The rows hold 14 point defects in crystals that contain tellurium. Their outward shift of the neighbours and maximum gap near the Fermi level are calculated values, obtained with r2SCAN in VASP.

```
crystal      crystal structure                                                              defect  mean outward shift of neighbours (Å)  max. gap near the Fermi level (eV)
BiSbTe3                      –                          Te-on-Bi antisite, sheet, cell of 20 atoms                                   0.0                               0.229
CsRbTeSe4                   Cm                   Te-on-Se antisite (site 2 of 2), cell of 28 atoms                                   0.1                               1.225
Mg3Cd3Te5Se               P3m1                   Cd-on-Mg antisite (site 1 of 3), cell of 36 atoms                                   0.0                               1.181
MgZnCd3Te5                 R3m                   Zn-on-Cd antisite (site 1 of 3), cell of 30 atoms                                  -0.1                               1.376
Rb4TeS                    R-3m                                         S vacancy, cell of 23 atoms                                   0.2                               1.498
TeO2                  P4_12_12                                         O vacancy, cell of 23 atoms                                  -0.1                               1.870
BiSb3Te2Se4                  –            Bi-on-Se antisite (site 2 of 4), sheet, cell of 20 atoms                                   0.0                               0.681
ZnCd2TeSe2                P3m1                                 Zn-on-Te antisite, cell of 24 atoms                                   0.0                               0.912
MgTe                    P6_422                                        Te vacancy, cell of 23 atoms                                  -0.3                               0.812
PbTe                 rock salt                                 Pb-on-Te antisite, cell of 32 atoms                                   0.0                               0.370
SrGa2Te4                  Cccm                                        Sr vacancy, cell of 27 atoms                                   0.0                               0.663
Zn6Te5S                  P-4m2                          Zn vacancy (site 2 of 3), cell of 23 atoms                                  -0.1                               1.506
GeSn2Te2Se                P3m1                                        Ge vacancy, cell of 23 atoms                                   0.0                               0.578
ScGeBiTe4                    –  Ge-on-Te antisite (next to 3 Bi and 3 Ge), sheet, cell of 28 atoms                                  -0.2                               0.923
```

No crystal in the table exceeds the O vacancy in TeO2 in maximum gap near the Fermi level, at 1.870 eV. None falls below the Te-on-Bi antisite in BiSbTe3, at 0.229 eV. In this table the maximum gap near the Fermi level neither rises nor falls with the outward shift of the neighbours in any clear way.